This table covers 11 crystals that contain antimony. The maximum zone-centre phonon frequency without LO shift and minimum optical phonon frequency shown for each were computed with PBEsol+D3(BJ), and the runs were done in SIESTA.

```
crystal,"max. phonon at Γ, no LO shift (cm⁻¹)",min. optical phonon at Γ (cm⁻¹)
AlBSbP (R3m),699.95,93.11
Mg3Sb2 (P-3m1),260.01,81.07
Al3Sb2As (I-4m2),364.03,57.39
AlGa2SbAs2 (I-4m2),366.76,54.85
Al2SbAs (R3m),371.59,53.08
GaAlSb2 (P-4m2),341.17,52.93
Ga3Sb2As (I-4m2),250.99,46.80
In3Sb2As (I-4m2),206.56,34.28
GaHgSbS (R3m),332.13,33.27
GaInSb2 (P3m1),218.34,28.13
GaHgSbSe (R3m),245.58,26.28
```

- As a rule, the minimum optical phonon frequency is higher where the maximum zone-centre phonon frequency without LO shift is higher, with some exceptions.
- Compare Al2SbAs and Mg3Sb2. The maximum zone-centre phonon frequency without LO shift is higher for Al2SbAs (371.59 cm⁻¹ against 260.01 cm⁻¹), but the minimum optical phonon frequency of Al2SbAs is lower (53.08 cm⁻¹ against 81.07 cm⁻¹), contrary to the trend.
- Averaged over the 5 crystals that contain aluminium, the maximum zone-centre phonon frequency without LO shift is 428.70 cm⁻¹. For the rest of the table it is 252.27 cm⁻¹.